**Table of maximum zone-centre phonon frequency without LO shift and volume per atom for crystals with the fluorite structure**

Listed are 9 crystals with the fluorite structure with their maximum zone-centre phonon frequency without LO shift and volume per atom, as calculated in VASP 6.6.1 with r2SCAN.

<table>
<tr><th>crystal</th><th>max. phonon at Γ, no LO shift (cm⁻¹)</th><th>volume per atom (Å³)</th></tr>
<tr><td>AuSb2</td><td>95.46</td><td>26.6</td></tr>
<tr><td>CaCl2</td><td>200.40</td><td>25.1</td></tr>
<tr><td>PtSn2</td><td>142.44</td><td>22.6</td></tr>
<tr><td>NiAs2</td><td>166.16</td><td>16.4</td></tr>
<tr><td>LaH2</td><td>962.55</td><td>15.1</td></tr>
<tr><td>CdF2</td><td>318.88</td><td>13.1</td></tr>
<tr><td>AmO2</td><td>440.00</td><td>12.9</td></tr>
<tr><td>YH2</td><td>1133.07</td><td>11.7</td></tr>
<tr><td>ScH2</td><td>1225.70</td><td>9.1</td></tr>
</table>

Where the maximum zone-centre phonon frequency without LO shift was higher, the volume per atom was mostly smaller. CaCl2 and PtSn2 did not fit the tendency. CaCl2 had the higher maximum zone-centre phonon frequency without LO shift, 200.40 cm⁻¹ against 142.44 cm⁻¹, and still the larger volume per atom, 25.1 Å³ against 22.6 Å³. Crystals that contain hydrogen, 3 in all, averaged 1107.11 cm⁻¹ in maximum zone-centre phonon frequency without LO shift, against 227.22 cm⁻¹ for the remaining ones. With one element moving down its group, as in ScH2 1225.70 cm⁻¹, YH2 1133.07 cm⁻¹, LaH2 962.55 cm⁻¹, the maximum zone-centre phonon frequency without LO shift fell every time. The maximum zone-centre phonon frequency without LO shift ranged from 95.46 cm⁻¹ for AuSb2 to 1225.70 cm⁻¹ for ScH2.